# Lattice parameter a and density of crystals with the zinc-blende structure

I ran PBEsol+D4 calculations in the unnamed code for 9 crystals with the zinc-blende structure, and the table gives the resulting lattice parameter a and density.

```
crystal  a (Å)  density (g/cm³)
GaN      4.473             6.22
CoO      4.345             6.06
AgI      6.392             5.97
CdSe     6.043             5.76
GaSb     6.062             5.71
BAs      4.739             5.35
GaP      5.400             4.25
BN       3.596             3.55
BP       4.495             3.05
```

I could not see any clear link between the density and the lattice parameter a in these results. I split the table into the 3 crystals that contain boron and the remainder. The mean density was 3.98 g/cm³ for the first group and 5.66 g/cm³ for the second. Down one group, the density did not move consistently in one direction, as the series BN 3.55 g/cm³, BP 3.05 g/cm³, BAs 5.35 g/cm³ showed. The density ranged from 3.05 g/cm³ for BP up to 6.22 g/cm³ for GaN.